### Table: maximum atomic spin moment and density of states near the Fermi level of point defects in crystals that contain chromium

The table lists maximum atomic spin moment and density of states near the Fermi level for 6 point defects in crystals that contain chromium, calculated with PBE in CP2K. Geometries come from an earlier relaxation with PBEsol.

| crystal | crystal structure | defect | max. spin moment of an atom (μB) | DOS within 0.4 eV of the Fermi level (states/eV per atom) |
|---|---|---|---|---|
| CrFeRh2 | I4/mmm | 12.5% Ir | 0.0 | 1.47 |
| CrO2 | P4_2/mnm | O interstitial, cell of 25 atoms | 2.4 | 0.30 |
| Nb3CrS6 | P6_322 | Cr-on-Nb antisite (site 2 of 2), cell of 40 atoms | 3.2 | 0.23 |
| TaCrO4 | Cmmm | W-doped, cell of 24 atoms | 2.9 | 0.15 |
| LaCrAsS | P4/nmm | La vacancy, cell of 31 atoms | 3.5 | 0.42 |
| Cr2AgTe4 | spinel | Li-doped, cell of 28 atoms | 3.4 | 0.32 |

The density of states near the Fermi level and the maximum atomic spin moment show no clear relation in this table. CrFeRh2 with 12.5% Ir has the highest density of states near the Fermi level (1.47 states/eV per atom), W-doped TaCrO4 the lowest (0.15 states/eV per atom).